The calculations used r2SCAN in VASP and cover 6 crystals with the rock-salt structure that contain arsenic. For each, the table gives the lattice parameter a, formation energy and bulk modulus.

```
crystal   a (Å)  formation energy (eV/atom)  bulk modulus (GPa)
TaAs     5.2429                     -0.0298               167.4
SnAs     5.7431                     -0.0659                72.6
TiAs     5.1756                     -0.9635               125.6
ScAs     5.4811                     -1.6120                91.5
YAs      5.8252                     -1.8439                81.4
LaAs     6.1973                     -1.8595                69.8
```

Across the table, the formation energy spans from -1.8595 eV/atom for LaAs up to -0.0298 eV/atom for TaAs. There is a tendency for the lattice parameter a to be smaller where the formation energy is higher.

The tendency does not hold for TaAs and TiAs. Although TaAs has a higher formation energy, -0.0298 eV/atom compared with -0.9635 eV/atom, its lattice parameter a of 5.2429 Å is larger than the 5.1756 Å of TiAs. The series ScAs -1.6120 eV/atom, YAs -1.8439 eV/atom, LaAs -1.8595 eV/atom replaces one element by the next one down its group. The formation energy falls with each replacement.